Table of band gap and density for crystals that contain iodine

For 8 crystals that contain iodine, band gap and density were computed with PBE, using the unnamed code, and are collected below.

| crystal | band gap (eV) | density (g/cm³) |
|---|---|---|
| Na2IF (R-3m) | 1.90 | 3.43 |
| Ag2I (antifluorite) | 0.00 | 6.49 |
| YTaTe2I (P4/mmm) | 0.00 | 5.49 |
| Tl3ICl2 (Amm2) | 1.59 | 5.45 |
| CaYI3 (P6_3/mmc) | 0.00 | 3.91 |
| Cs2PbI2Cl2 (I4/mmm) | 2.51 | 4.09 |
| K4I3Br (Pm-3m) | 3.93 | 2.88 |
| CuI (Pm-3n) | 1.20 | 4.47 |

Set side by side, band gap and density mostly run against each other, a larger band gap going with a lower density. An exception is Tl3ICl2 against CaYI3. Its band gap is larger (1.59 eV against 0.00 eV), yet its density is higher (5.45 g/cm³ against 3.91 g/cm³).